Computed maximum shift of a host atom and outward shift of the neighbours for point defects in crystals that contain carbon

For 19 point defects in crystals that contain carbon, the table gives the maximum shift of a host atom and outward shift of the neighbours obtained from PET-MAD-S 1.6 calculations in UPET.

```
crystal    crystal structure                                                               defect  max. shift of a host atom (Å)  mean outward shift of neighbours (Å)
Ta2Mo2CN3               P3m1                            N vacancy (site 2 of 3), cell of 31 atoms                          0.120                                 −0.05
Si6SnC                   R3m                 Si vacancy (next to 3 Si and 1 Sn), cell of 31 atoms                          0.849                                 −0.27
WSiC2                   P3m1                     Si-on-W antisite (site 2 of 3), cell of 48 atoms                          0.192                                 −0.17
TaSi4C5                 P3m1                                  Si-on-Ta antisite, cell of 40 atoms                          0.174                                 −0.15
Si3C                    P3m1                     C-on-Si antisite (site 3 of 9), cell of 36 atoms                          0.516                                 −0.35
Zr2Hf2C3                 R3m                            C vacancy (site 2 of 3), cell of 27 atoms                          0.105                                  0.07
Si5C                   I-4m2                           Si vacancy (site 1 of 3), cell of 29 atoms                          0.505                                 −0.33
Al2Mo3C               P4_132                                         Al vacancy, cell of 23 atoms                          0.414                                 −0.02
Nb2CN                  P-3m1  C vacancy, +2% biaxial strain in the (0001) plane, cell of 35 atoms                          0.063                                  0.03
Ti2InC              P6_3/mmc                                  Ti-on-In antisite, cell of 32 atoms                          0.028                                 −0.01
Zr6CN5                 P-3m1                            N vacancy (site 2 of 3), cell of 35 atoms                          0.049                                  0.05
Nb2W2C3               I4/mmm                   C vacancy (next to 4 Nb and 2 W), cell of 34 atoms                          0.150                                 −0.01
V2C                CdI2 type                                          V vacancy, cell of 26 atoms                          0.052                                  0.02
TaSiC2                  P3m1                            C vacancy (site 6 of 6), cell of 35 atoms                          0.154                                 −0.13
ZrHfCN                P4/mmm                                         Hf vacancy, cell of 31 atoms                          0.115                                  0.11
Zr3CN2                 P-3m1                                          N vacancy, cell of 23 atoms                          0.046                                  0.04
TaNb2VC3                 R3m                                         Ta vacancy, cell of 27 atoms                          0.113                                  0.03
ScZr2C3               I4/mmm                                         Sc vacancy, cell of 29 atoms                          0.128                                  0.12
NbSiC2                  P3m1                            C vacancy (site 4 of 6), cell of 47 atoms                          0.202                                 −0.19
```

Crystals with a larger maximum shift of a host atom mostly have a smaller outward shift of the neighbours. Compare the Sc vacancy in ScZr2C3 and the Ti-on-In antisite in Ti2InC. Although the maximum shift of a host atom of the Sc vacancy in ScZr2C3 is larger (0.128 Å against 0.028 Å), its outward shift of the neighbours (0.12 Å) is larger than the −0.01 Å of the Ti-on-In antisite in Ti2InC. Among these crystals, the Si vacancy in Si6SnC has the largest maximum shift of a host atom, at 0.849 Å, while the Ti-on-In antisite in Ti2InC has the smallest, at 0.028 Å.